# Crystals that contain cobalt: transverse speed of sound and volume per atom

Below are 6 crystals that contain cobalt. Their transverse speed of sound and volume per atom were calculated using SevenNet-l3i5 as implemented in SevenNet 0.13.0.

| crystal | transverse speed of sound (km/s) | volume per atom (Å³) |
|---|---|---|
| Co5CuRu (P-6m2) | 2.76 | 11.667 |
| AlCo6Mo (P-6m2) | 2.73 | 11.447 |
| Al5CoCu (Cm) | 3.02 | 14.312 |
| FeCo7 (P-6m2) | 2.83 | 10.815 |
| CoNiRu2 (Pmmm) | 2.88 | 12.284 |
| CoNiO3 (R3c) | 2.52 | 9.197 |

At the top end, Al5CoCu reaches a transverse speed of sound of 3.02 km/s, and at the bottom end CoNiO3 has 2.52 km/s. The volume per atom generally follows the transverse speed of sound: where one is higher, the other is usually larger. The tendency does not hold for FeCo7 against Co5CuRu: the transverse speed of sound is higher for FeCo7 (2.83 km/s against 2.76 km/s), whereas its volume per atom is smaller (10.815 Å³ against 11.667 Å³).